Below are 11 crystals that contain cadmium with their Debye temperature, band gap and formation energy. We computed them with PBE, using VASP.

| crystal | elastic Debye temperature (K) | band gap (eV) | formation energy (eV/atom) |
|---|---|---|---|
| LiCd3 (Cu3Au type) | 165.9 | 0.000 | −0.160 |
| CdPb2S3 (P-3m1) | 205.3 | 0.835 | −0.517 |
| CdO (rock salt) | 336.0 | 0.000 | −1.019 |
| SrCaCd2 (Heusler) | 192.6 | 0.000 | −0.341 |
| Na6CdCl8 (Fm-3m) | 251.6 | 4.106 | −1.699 |
| MgCd (WC type) | 201.2 | 0.000 | −0.068 |
| Zn2Cd2TeSe3 (Pmm2) | 207.1 | 0.380 | −0.591 |
| Cd2SeS (P-4m2) | 197.6 | 0.703 | −0.623 |
| KCdCl3 (cubic perovskite) | 223.3 | 1.789 | −1.433 |
| MgGa4CdO8 (F-43m) | 491.1 | 2.148 | −1.870 |
| ZnCd3O4 (Pm-3m) | 357.3 | 0.000 | −1.018 |

A higher formation energy tends to go with a lower Debye temperature. The trend fails for CdPb2S3 and Cd2SeS. CdPb2S3 has the higher formation energy of the two, −0.517 eV/atom against −0.623 eV/atom. Still, its Debye temperature is higher, at 205.3 K against 197.6 K.